Below are the elastic constant C13, elastic constant C12 and minimum optical phonon frequency for 12 crystals of space group P3m1. I computed every value with PET-MAD-S 1.6 in UPET.

```
crystal      C13 (GPa)  C12 (GPa)  min. optical phonon at Γ (cm⁻¹)
BaCd2TeC          35.8      32.44                               65
Cd4Te2SeS         30.8      35.26                               25
Si3Ge4Pb          35.0      39.62                               34
Al3Ga3AsP5        33.5      51.10                               49
Si11Ge            36.2      53.71                               62
Ga2BP3            44.8      54.69                               82
ZrMoCN           172.2      82.39                              138
Al3Ga3As2N4       90.0      83.23                               50
SiPbC2            66.4      84.59                               53
MgGeN2            53.8      90.48                              172
Zr2TaSiC4        117.0     102.12                               70
HfTiTaN3         194.2     129.60                               95
```

Of all rows, HfTiTaN3 shows the highest elastic constant C13, at 194.2 GPa. The lowest elastic constant C13 belongs to Cd4Te2SeS, at 30.8 GPa. Where the elastic constant C12 is higher, the elastic constant C13 is usually higher too. The rule is not strict. One exception is MgGeN2: its elastic constant C12 is higher than that of ZrMoCN (90.48 GPa against 82.39 GPa), yet its elastic constant C13 is lower (53.8 GPa against 172.2 GPa). The same kind of break shows up for Al3Ga3AsP5 and BaCd2TeC. With 51.10 GPa, Al3Ga3AsP5 has a higher elastic constant C12 than BaCd2TeC with 32.44 GPa, but Al3Ga3AsP5 ends up with the lower elastic constant C13, 33.5 GPa versus 35.8 GPa. Averaged over the 4 crystals that contain nitrogen, the elastic constant C13 is 127.5 GPa. For the rest it is 49.9 GPa. Similar elastic constant C12, different elastic constant C13: ZrMoCN has 82.39 GPa and 172.2 GPa, Al3Ga3As2N4 has 83.23 GPa and 90.0 GPa.